Computed Fermi velocity, density and mean nearest-neighbour distance for crystals of space group Cmcm

Listed below are 12 crystals of space group Cmcm with their Fermi velocity, density and mean nearest-neighbour distance, all calculated with LDA using VASP. Volumes from LDA are usually slightly smaller than measured volumes. Densities from LDA are correspondingly slightly too high.

| crystal | mean Fermi velocity (×10⁵ m/s) | density (g/cm³) | mean nearest-neighbour distance (Å) |
|---|---|---|---|
| WB | 6.6 | 15.9 | 2.08 |
| ThIr | 6.2 | 15.7 | 2.88 |
| HfB | 4.0 | 12.7 | 2.18 |
| Co | 2.7 | 9.4 | 2.34 |
| CoB | 3.5 | 7.8 | 1.93 |
| NbB | 6.0 | 7.8 | 2.12 |
| NiB | 4.9 | 7.5 | 1.92 |
| VB | 4.0 | 5.9 | 1.98 |
| BaSn | 3.2 | 5.7 | 3.24 |
| TiB | 3.6 | 4.8 | 2.06 |
| CaSn | 4.1 | 4.7 | 3.03 |
| Al | 12.4 | 2.6 | 2.76 |

- In this set, the density does not follow the mean nearest-neighbour distance in any clear way.
- The values of density span from 15.9 g/cm³ for WB down to 2.6 g/cm³ for Al.
- WB and NbB have nearly the same mean nearest-neighbour distance (2.08 Å and 2.12 Å) but clearly different densities (15.9 g/cm³ and 7.8 g/cm³).